## Debye temperature, maximum zone-centre phonon frequency without LO shift, band gap and Poisson's ratio of crystals that contain rhodium

Here are the Debye temperature, maximum zone-centre phonon frequency without LO shift, band gap and Poisson's ratio for 7 crystals that contain rhodium. All values were calculated with PBEsol, using the unnamed plane-wave code.

| crystal | elastic Debye temperature (K) | max. phonon at Γ, no LO shift (cm⁻¹) | band gap (eV) | Poisson's ratio |
|---|---|---|---|---|
| RhSn2 (fluorite) | 237.4 | 163 | 0.0 | 0.3643 |
| TaRh (P4/mmm) | 334.8 | 200 | 0.0 | 0.3375 |
| Al3Ni2Rh (P4/mmm) | 523.4 | 377 | 0.0 | 0.2912 |
| Al3RhIr2 (P4/mmm) | 442.9 | 428 | 0.0 | 0.2849 |
| LiLuRhSb (F-43m) | 313.2 | 353 | 0.7 | 0.2785 |
| LiScRhSb (F-43m) | 387.1 | 379 | 0.9 | 0.2781 |
| LiYRhSb (F-43m) | 347.8 | 344 | 0.8 | 0.2764 |

- Of all the crystals here, RhSn2 has the highest Poisson's ratio (0.3643), while LiYRhSb has the lowest (0.2764).
- As a rule, a larger band gap goes with a lower Poisson's ratio in this table, with some exceptions.
- Compare LiScRhSb and LiYRhSb: the band gap is larger for LiScRhSb (0.9 eV, against 0.8 eV), but the Poisson's ratio is higher (0.2781, against 0.2764).
- On average, the Poisson's ratio is 0.2777 for the 3 crystals that contain antimony and 0.3195 for the remaining ones.